### Calculated ionisation energy and band gap of films that contain fluorine

The following table gives ionisation energy and band gap for 14 films that contain fluorine. The values were obtained with PBEsol, as implemented in Quantum ESPRESSO 7.5.

```
crystal        crystal structure                    film  ionisation energy (eV)  band gap (eV)
YF3(10-10)                 P-3m1                  10.2 Å                   8.904           7.05
KHF2(100)                 I4/mcm                  14.0 Å                   8.298           6.89
SrF2(111)               fluorite                   9.9 Å                   7.741           6.47
CsHF2(100)                I4/mcm                  15.3 Å                   7.522           6.40
MgF2(110)                      –  10 Å, F at the surface                   8.791           5.89
NaTlGeF6(110)              F-43m                   8.8 Å                   7.605           5.21
CaZnF4(010)                 Cmmm                   7.1 Å                   8.086           4.81
PbF2(001)                      –  8 Å, Pb at the surface                   6.456           4.39
PbClF(100)                P4/nmm                   6.1 Å                   6.234           3.27
Cs2PdF6(110)               Fm-3m                  12.6 Å                   7.107           2.04
Cd2HgF6(100)                Immm                   7.7 Å                   7.402           2.04
YTeF(11-20)                 R-3m                   4.1 Å                   5.721           1.88
Al4N3F3(100)                  C2                  16.2 Å                   4.832           1.68
Li4NF(001)                I4_1/a                   9.8 Å                   2.479           1.01
```

The band gap and the ionisation energy tend to rise together: a larger band gap usually comes with a higher ionisation energy. CsHF2(100) does not follow this tendency: its band gap is larger than that of CaZnF4(010) (6.40 eV compared with 4.81 eV), yet its ionisation energy is lower (7.522 eV compared with 8.086 eV). In this set, Li4NF(001) has the smallest band gap, 1.01 eV, and YF3(10-10) the largest, 7.05 eV.